Below are 10 crystals that contain antimony with their band gap and effective hole mass. The values come from calculations with r2SCAN, run in VASP.

```
crystal            structure  band gap (eV)  hole mass (mₑ)
Al3GaIn2Sb2As4            C2            0.7            0.14
Al4InSb5                 R3m            1.2            0.20
YNiSb           half-Heusler            0.4            0.22
LiMgSb                P6_3mc            1.5            0.31
Al8SbAs4PN2             Fmm2            0.8            0.32
Na3SbS4                I-43m            2.4            1.00
K2NaSb                P6_3mc            0.7            1.09
PbSb2S3O3                 Cm            2.2            1.26
Li5SbO5                 C2/m            3.9            1.37
Hf2Sb2O7               Fd-3m            2.6            1.78
```

Of these crystals, Li5SbO5 has the largest band gap, at 3.9 eV. YNiSb has the smallest band gap, at 0.4 eV. The effective hole mass and the band gap tend to go together. A larger effective hole mass usually comes with a larger band gap. One exception is K2NaSb against LiMgSb. K2NaSb has the larger effective hole mass (1.09 mₑ against 0.31 mₑ), but its band gap is smaller: 0.7 eV against 1.5 eV. Of these crystals, 3 contain oxygen. Their mean band gap is 2.9 eV, against 1.1 eV for the others.

Whether every crystal here can be made is not shown by such calculations. Some exist only on paper.